In the table that follows, 7 crystals of space group R3m are listed together with their formation energy, density and volume per atom, as calculated with PBE in VASP 6.6.1. No calculation enters the mean atomic mass, which is fixed by the formula of each crystal.

```
crystal     formation energy (eV/atom)  mean atomic mass (u)  density (g/cm³)  volume per atom (Å³)
Cd3Hg2SeS4                      -0.426                  94.6              5.8                27.184
In2TeC                           0.467                  92.3              6.0                25.691
TaNb3B3C                        -0.623                  63.0              8.7                11.964
Zn4HgS5                         -0.643                  62.2              4.8                21.423
Al2NiCu4                        -0.094                  52.4              6.8                12.741
AlGa2InP4                       -0.398                  50.6              3.8                22.212
TiGe2N4                         -0.323                  35.6              5.6                10.623
```

In general, a larger volume per atom is accompanied by a higher mean atomic mass, although the relation is not strict. An exception is provided by AlGa2InP4 and TaNb3B3C. The volume per atom is larger for AlGa2InP4, at 22.212 Å³ compared with 11.964 Å³, yet the mean atomic mass of AlGa2InP4 is lower, at 50.6 u compared with 63.0 u. At one end of the range lies Cd3Hg2SeS4, with a volume per atom of 27.184 Å³, and at the other end lies TiGe2N4, with a volume per atom of 10.623 Å³.